This table holds formation energy and volume per atom for 16 crystals of space group Imm2 that contain nitrogen. The calculations used r2SCAN as implemented in VASP. The column with mean atomic mass needs no calculation. The formula fixes it.

```json
[
  {"crystal": "MgZnW2N4", "mean atomic mass (u)": 64.2, "formation energy (eV/atom)": -0.771, "volume per atom (Å³)": 9.80},
  {"crystal": "TiTaN2", "mean atomic mass (u)": 64.2, "formation energy (eV/atom)": -1.466, "volume per atom (Å³)": 10.32},
  {"crystal": "W5MoN6", "mean atomic mass (u)": 91.6, "formation energy (eV/atom)": -0.226, "volume per atom (Å³)": 10.38},
  {"crystal": "Hf3VN4", "mean atomic mass (u)": 80.3, "formation energy (eV/atom)": -1.711, "volume per atom (Å³)": 10.85},
  {"crystal": "Hf2Ti2NbC2N3", "mean atomic mass (u)": 61.2, "formation energy (eV/atom)": -1.554, "volume per atom (Å³)": 10.91},
  {"crystal": "Hf2TiNb2C2N3", "mean atomic mass (u)": 65.7, "formation energy (eV/atom)": -1.395, "volume per atom (Å³)": 11.11},
  {"crystal": "TiMo3N2", "mean atomic mass (u)": 60.6, "formation energy (eV/atom)": -0.689, "volume per atom (Å³)": 11.93},
  {"crystal": "TiRuMo2CN", "mean atomic mass (u)": 61.1, "formation energy (eV/atom)": -0.358, "volume per atom (Å³)": 11.93},
  {"crystal": "TiW3N2", "mean atomic mass (u)": 104.6, "formation energy (eV/atom)": -0.537, "volume per atom (Å³)": 12.00},
  {"crystal": "Zr2Hf2NbC3N2", "mean atomic mass (u)": 69.6, "formation energy (eV/atom)": -1.417, "volume per atom (Å³)": 12.07},
  {"crystal": "Ga2InN3", "mean atomic mass (u)": 49.4, "formation energy (eV/atom)": -0.459, "volume per atom (Å³)": 12.70},
  {"crystal": "Sb3N5", "mean atomic mass (u)": 54.4, "formation energy (eV/atom)": 0.595, "volume per atom (Å³)": 13.46},
  {"crystal": "Ga5As3N2", "mean atomic mass (u)": 60.1, "formation energy (eV/atom)": -0.298, "volume per atom (Å³)": 17.57},
  {"crystal": "Ga5As4N", "mean atomic mass (u)": 66.2, "formation energy (eV/atom)": -0.358, "volume per atom (Å³)": 20.08},
  {"crystal": "In3SbN2", "mean atomic mass (u)": 82.4, "formation energy (eV/atom)": 0.055, "volume per atom (Å³)": 20.47},
  {"crystal": "In3As2N", "mean atomic mass (u)": 84.7, "formation energy (eV/atom)": -0.191, "volume per atom (Å³)": 23.45}
]
```

In most cases, the crystal with the larger volume per atom also has the higher formation energy. Compare Zr2Hf2NbC3N2 and W5MoN6. Zr2Hf2NbC3N2 has a larger volume per atom (12.07 Å³, against 10.38 Å³ for W5MoN6), but a lower formation energy (-1.417 eV/atom, against -0.226 eV/atom). Of the crystals, 3 contain arsenic. Their mean volume per atom is 20.37 Å³, against 12.15 Å³ for the others. TiTaN2 and W5MoN6 have nearly the same volume per atom (10.32 Å³ and 10.38 Å³). Their formation energy differs clearly: -1.466 eV/atom against -0.226 eV/atom. Of all crystals here, In3As2N has the largest volume per atom (23.45 Å³) and MgZnW2N4 the smallest volume per atom (9.80 Å³).